Take 8 point defects in crystals that contain zinc. Their defect formation energy, gap between filled and empty levels and maximum shift of a host atom were worked out with PBEsol in the unnamed code, and that is what the table shows.

```
crystal     crystal structure                                                       defect  defect formation energy (eV)  gap between filled and empty levels (eV)  max. shift of a host atom (Å)
CaZnO2                   P3m1            Zn-on-Ca antisite (site 1 of 3), cell of 36 atoms                         2.583                                       1.4                           0.26
Mg5ZnO6                    Cm                    O vacancy (site 2 of 6), cell of 35 atoms                         6.256                                       1.4                           0.08
Zn3AlInO6                 R3m                             O interstitial, cell of 34 atoms                         1.698                                       1.0                           0.69
MgZnO2                     Cm                    O vacancy (site 5 of 8), cell of 31 atoms                         4.834                                       1.5                           0.22
Mg3ZnO4                 Pm-3m                          Zn-on-Mg antisite, cell of 32 atoms                         2.817                                       2.1                           0.02
ZnHg3Se2S2               Pmm2                                 Zn vacancy, cell of 31 atoms                         2.789                                       0.0                           0.27
ZnCd4Te4Se              I-4m2  Cd-on-Te antisite (next to 2 Cd and 2 Zn), cell of 30 atoms                         3.058                                       0.2                           0.85
CaZnBiF                P4/nmm                             H interstitial, cell of 33 atoms                         0.552                                       0.0                           1.20
```

On the whole, the larger the gap between filled and empty levels, the smaller the maximum shift of a host atom, as a rule rather than without fail. The tendency does not hold for every pair. The Cd-on-Te antisite in ZnCd4Te4Se has the larger gap between filled and empty levels (0.2 eV against 0.0 eV for the Zn vacancy in ZnHg3Se2S2), yet its maximum shift of a host atom of 0.85 Å is larger than that of the Zn vacancy in ZnHg3Se2S2, at 0.27 Å. If you split the table, the 5 crystals that contain oxygen come to a mean gap between filled and empty levels of 1.5 eV, and the rest to 0.1 eV.